Using VASP at the Hartree-Fock level, we calculated the cohesive energies of 11 crystals that contain carbon. The values are listed below. Each crystal structure was first relaxed with HSE06, and the calculations were then performed on the relaxed structures. The mean atomic mass needs no calculation, since it follows from the formula alone.

\begin{tabular}{lrr}
\hline
crystal & cohesive energy (eV/atom) & mean atomic mass (u) \\
\hline
BeCN2 (I-42d) & 3.5 & 12.3 \\
MgCN2 (R-3m) & 3.4 & 16.1 \\
SiC (wurtzite) & 4.5 & 20.0 \\
MgZnC2N4 (P2/m) & 3.0 & 21.2 \\
Si6GeC5 (P31m) & 3.9 & 25.1 \\
ZnCN2 (R-3m) & 2.7 & 26.4 \\
CdCN2 (R-3m) & 2.5 & 38.1 \\
AgCSN (R3m) & 2.5 & 41.5 \\
GeSnC2 (P-4m2) & 2.9 & 53.8 \\
HgCN2 (R-3m) & 1.9 & 60.2 \\
AgTeCN (R3m) & 2.2 & 65.4 \\
\hline
\end{tabular}

- If the crystals are compared in pairs, the one with the higher cohesive energy usually has the lower mean atomic mass.
- Compare SiC with BeCN2: SiC has the higher cohesive energy (4.5 eV/atom against 3.5 eV/atom) but the higher mean atomic mass (20.0 u against 12.3 u).
- Averaged over the 8 crystals that contain nitrogen, the cohesive energy is 2.7 eV/atom. The remaining crystals average 3.8 eV/atom.